The table lists the volume per atom and density of 8 crystals that contain germanium, calculated with PBE in VASP 6.6.1.

| crystal | volume per atom (Å³) | density (g/cm³) |
|---|---|---|
| Ca3GeS (Pm-3m) | 29.1 | 2.565 |
| SiGe4Sn (Imm2) | 25.4 | 4.760 |
| KSrAl7Ge (P4mm) | 22.5 | 2.859 |
| Si6GeSn (P1) | 22.5 | 3.321 |
| AlCuGeAs2 (Pmmm) | 20.4 | 5.105 |
| Hf3Ge3N8 (P-6) | 14.9 | 6.870 |
| GeO (rock salt) | 13.5 | 5.439 |
| Ni2Pd2SiGe (P-6) | 13.3 | 8.980 |

On the whole, the volume per atom tends to be smaller where the density is higher. SiGe4Sn does not follow this pattern: its density is higher than that of KSrAl7Ge (4.760 g/cm³ against 2.859 g/cm³), yet its volume per atom is larger (25.4 Å³ against 22.5 Å³). Heavier atoms on average, 72.9 u against 38.8 u, explain why SiGe4Sn is denser than KSrAl7Ge although its volume per atom is larger. Density being mean atomic mass divided by volume per atom, the mass wins out here. Ca3GeS has the largest volume per atom in the table, at 29.1 Å³, while Ni2Pd2SiGe has the smallest, at 13.3 Å³.